## Caesium vacancies: outward shift of the neighbours and maximum shift of a host atom

Here are 11 caesium vacancies. The outward shift of the neighbours and maximum shift of a host atom in each row come from PBEsol calculations run in VASP.

```
crystal,crystal structure,defect,mean outward shift of neighbours (Å),max. shift of a host atom (Å)
Cs2PdI6,Fm-3m,"Cs vacancy, cell of 35 atoms",-0.02,0.018
Cs2InAgCl6,Fm-3m,"Cs vacancy, cell of 29 atoms",0.06,0.105
Cs2Mg2I3Br3,P-6m2,"Cs vacancy (site 1 of 2), cell of 29 atoms",0.06,0.136
CsBC7,Amm2,"Cs vacancy, cell of 35 atoms",-0.03,0.165
CsOs2O6,Fd-3m,"Cs vacancy, cell of 35 atoms",0.06,0.174
Cs2CdPbF6,Fm-3m,"Cs vacancy, cell of 39 atoms",0.18,0.176
CsCl,CsCl type,"Cs vacancy, cell of 31 atoms",0.12,0.224
Cs2RbI3,I4/mmm,"Cs vacancy, cell of 29 atoms",0.18,0.243
Cs2BrCl,P4/mmm,"Cs vacancy, cell of 31 atoms",0.12,0.248
Cs2NiO2,I4/mmm,"Cs vacancy, cell of 24 atoms",0.25,0.282
Cs2Se,Pnma,"Cs vacancy (3-fold site), cell of 23 atoms",0.31,0.430
```

The maximum shift of a host atom ranges from 0.018 Å for the Cs vacancy in Cs2PdI6 up to 0.430 Å for the Cs vacancy in Cs2Se. Crystals with a larger maximum shift of a host atom mostly have a larger outward shift of the neighbours too. The Cs vacancy in CsBC7 and the Cs vacancy in Cs2InAgCl6 go against this. The Cs vacancy in CsBC7 has the larger maximum shift of a host atom, 0.165 Å to 0.105 Å, while its outward shift of the neighbours of −0.03 Å is smaller than the 0.06 Å of the Cs vacancy in Cs2InAgCl6.